The elastic constant C11, elastic constant C12, Debye temperature and longitudinal speed of sound given here for 9 elemental crystals are calculated values (revPBE, GPAW 26.7.0).

| crystal | structure | C11 (GPa) | C12 (GPa) | elastic Debye temperature (K) | longitudinal speed of sound (km/s) |
|---|---|---|---|---|---|
| Sn | diamond | 53 | 24.2 | 194.1 | 3.4 |
| Ge | diamond | 98 | 35.5 | 320.6 | 4.7 |
| Ti | fcc | 130 | 92.4 | 367.4 | 5.9 |
| Au | fcc | 140 | 119.2 | 127.3 | 2.9 |
| Si | diamond | 150 | 53.8 | 628.6 | 8.7 |
| Nb | bcc | 236 | 129.3 | 230.6 | 4.9 |
| Pt | fcc | 287 | 205.1 | 220.6 | 3.9 |
| W | bcc | 504 | 194.5 | 368.0 | 5.1 |
| Ir | fcc | 569 | 222.2 | 425.4 | 5.4 |

The highest longitudinal speed of sound in the table is found for Si, with 8.7 km/s. The lowest longitudinal speed of sound is that of Au, with 2.9 km/s. For most pairs of crystals in the table, the one with the higher Debye temperature also has the higher longitudinal speed of sound. An exception is Ge: its Debye temperature is higher than that of Nb (320.6 K against 230.6 K), yet its longitudinal speed of sound is lower (4.7 km/s against 4.9 km/s).